Below, 8 crystals of space group I-4m2 that contain nitrogen are listed together with their volume per atom, bulk modulus and Young's modulus, which were obtained from PET-OMAD-S calculations in UPET 0.3.1.

| crystal | volume per atom (Å³) | bulk modulus (GPa) | Young's modulus (GPa) |
|---|---|---|---|
| Al2GaAsN2 | 14.11 | 129 | 141.97 |
| ZrHfCN | 12.02 | 236 | 393.95 |
| AlIn2AsN2 | 16.83 | 111 | 78.06 |
| B3PN2 | 7.57 | 260 | 539.34 |
| Al3As2N | 17.75 | 91 | 119.11 |
| In3As2N | 23.33 | 71 | 75.72 |
| HfMoN | 13.16 | 217 | 254.65 |
| Ga3As2N | 18.32 | 89 | 117.69 |

Each step up in volume per atom is accompanied by a step down in bulk modulus, so one order is the reverse of the other throughout. The mean volume per atom is 18.07 Å³ for the 5 crystals that contain arsenic and 10.92 Å³ for all others.